## Computed values for films that contain indium: electron affinity, ionisation energy and minimum direct gap

The table below lists the electron affinity, ionisation energy and minimum direct gap of 17 films that contain indium, all calculated with LDA in SIESTA 5.4.2. All structures had first been relaxed using PBEsol, and these calculations start from the relaxed geometries.

```
crystal            crystal structure    film  electron affinity (eV)  ionisation energy (eV)  minimum direct gap (eV)
InSb(110)                zinc blende  13.8 Å                   4.104                    4.61                     0.51
Y2ScInN4(11-20)                  R3m   5.0 Å                   2.912                    3.52                     0.61
AlGaInN3(010)                     Cm   4.9 Å                   4.482                    5.26                     0.77
AlGaInSb3(010)                  Imm2   4.4 Å                   4.044                    4.94                     0.90
Ga3In2Sb5(11-20)                 R3m   8.9 Å                   4.014                    4.66                     0.90
ScGa2InN4(11-20)                P3m1   5.0 Å                   3.973                    4.96                     1.04
AlIn2Sb3(11-20)                 P3m1   9.1 Å                   3.972                    4.76                     1.07
InAgSeS(11-20)                   R3m   7.7 Å                   4.552                    5.64                     1.08
Ga2In3AsP4(010)                 Imm2   8.1 Å                   4.139                    5.08                     1.12
AlGaInAs3(100)                  Imm2   8.2 Å                   4.139                    5.10                     1.19
YInTeSe(11-20)                   R3m   6.3 Å                   3.349                    4.47                     1.28
AlGaIn2Sb4(11-20)               P3m1   4.5 Å                   3.792                    5.20                     1.41
Ga3In2P5(11-20)                  R3m   7.9 Å                   4.213                    5.42                     1.59
InB2P3(100)                     Imm2   3.4 Å                   4.015                    5.57                     1.68
MgGaInO4(11-20)                  R3m   6.7 Å                   4.534                    6.31                     1.82
In2Si2O7(110)                   C2/m  10.4 Å                   5.447                    7.54                     2.26
TaInO4(001)                     P2/c   7.8 Å                   4.202                    6.72                     2.52
```

The minimum direct gap ranges from 0.51 eV for InSb(110) to 2.52 eV for TaInO4(001). In general, the ionisation energy is higher where the minimum direct gap is larger, with some exceptions. Not every pair follows this rule. With 1.28 eV against 0.77 eV, YInTeSe(11-20) has a larger minimum direct gap than AlGaInN3(010), but its ionisation energy is lower: 4.47 eV compared with 5.26 eV.